Table of minimum direct gap and ionisation energy for films that contain oxygen

Here are 15 films that contain oxygen with their minimum direct gap and ionisation energy. The values come from PBE+D3 calculations run in SIESTA.

| crystal | crystal structure | film | minimum direct gap (eV) | ionisation energy (eV) |
|---|---|---|---|---|
| MgPbO2(100) | P4/nmm | 9.6 Å | 1.4 | 4.8 |
| Zn5Se3O2(110) | – | 10 Å, O at the surface | 0.6 | 5.0 |
| MgO(001) | rock salt | 8.4 Å | 3.9 | 5.1 |
| La2O3(0001) | P-3m1 | 18.1 Å | 4.0 | 5.5 |
| CdO(110) | zinc blende | 7.2 Å | 0.8 | 5.7 |
| ZnO(10-10) | wurtzite | 11.2 Å | 1.1 | 5.9 |
| ZnSnO3(100) | C2/m | 19.0 Å | 0.5 | 6.0 |
| LaSbO4(001) | Pbcn | 7.7 Å | 1.8 | 6.2 |
| In2O3(0001) | R-3c | 9.7 Å | 1.4 | 6.7 |
| CdSO4(100) | Pmn2_1 | 9.9 Å | 3.0 | 7.4 |
| SnO2(100) | – | 11 Å, O at the surface | 1.1 | 7.5 |
| SnSiO4(010) | Cmmm | 6.4 Å | 1.3 | 7.5 |
| SiGeO4(100) | Cmmm | 6.1 Å | 2.7 | 8.1 |
| GeO2(0001) | P3_221 | 7.6 Å | 2.5 | 8.1 |
| SiO2(0001) | P3_121 | 5.4 Å | 3.6 | 8.3 |

Of all the crystals here, MgPbO2(100) has the lowest ionisation energy, 4.8 eV, and SiO2(0001) the highest, 8.3 eV. There is no clear trend linking ionisation energy to minimum direct gap among these crystals. 3 of the crystals contain silicon. Their ionisation energy averages 8.0 eV, while the others come to 6.2 eV.